**Crystals that contain oxygen: density and band gap**

Using Quantum ESPRESSO 7.5 with PBE, the density and band gap of 18 crystals that contain oxygen were calculated, and they are listed in the following table.

```
crystal        structure  density (g/cm³)  band gap (eV)
NaTaO3               R-3              6.3            4.7
Si3GeO8             P3m1              2.2            4.6
BaSrLi8B4O12        Cmmm              2.9            4.1
Zr3GeO8            I-42m              5.9            4.1
Zn2P2O7             C2/m              4.1            3.7
Zr2HfO6            P-3m1              7.6            3.4
Ba7CaZr8O24        Pm-3m              5.8            3.2
ScGaO3                Cm              4.7            2.8
Ba3Ti2SnO9          Cmmm              6.3            2.3
Zr2GeO6            P-3m1              6.1            2.0
Al2CO              P-6m2              3.2            1.7
Na2PtO6              R-3              5.2            1.0
In2O3             P6/mmm              5.5            0.2
NbO2                Pbca              6.3            0.0
MgCu2SiO4          P-3m1              4.6            0.0
Ca3SiO             Pm-3m              2.6            0.0
Sr4ZrHf2NbO12     I4/mmm              6.4            0.0
HfWO4             P4/mmm             11.2            0.0
```

HfWO4 has the highest density in the table, 11.2 g/cm³, and Si3GeO8 has the lowest, 2.2 g/cm³. Comparing the density with the band gap across the table reveals no clear pattern. Grouping the crystals shows that the 3 which contain hafnium reach a mean density of 8.4 g/cm³, against 4.8 g/cm³ for the others.